Crystals that contain carbon: volume per atom and density

This table reports calculated volume per atom and density for 9 crystals that contain carbon. The calculations were made with PBEsol in GPAW. I obtained the mean atomic mass from the formula, not from the calculations.

| crystal | structure | mean atomic mass (u) | volume per atom (Å³) | density (g/cm³) |
|---|---|---|---|---|
| Ta3VC4 | R-3m | 80.23 | 10.5 | 12.73 |
| TiTaWC3 | Imm2 | 74.78 | 10.3 | 12.00 |
| Co3PbC | Pm-3m | 79.20 | 11.4 | 11.53 |
| WMo2C3 | P-6m2 | 68.63 | 10.2 | 11.18 |
| TiFe2C | Heusler | 42.89 | 9.5 | 7.48 |
| SiGe5C6 | P31m | 38.61 | 12.1 | 5.31 |
| Si6GeSn4C | P-4m2 | 60.67 | 22.6 | 4.47 |
| MgSiSeC | R3m | 35.84 | 18.4 | 3.23 |
| B2CS | R3m | 16.42 | 8.9 | 3.07 |

The volume per atom is largest for Si6GeSn4C and smallest for B2CS, with values of 22.6 Å³ and 8.9 Å³. In this table, the density and the volume per atom show no clear relation to each other. The density of a crystal equals its mean atomic mass divided by its volume per atom. With the mass in u and the volume in Å³, multiplying by 1.6605 gives the density in g/cm³. Averaged over the 3 crystals that contain silicon, the volume per atom is 17.7 Å³. For the rest of the table, the mean is 10.1 Å³.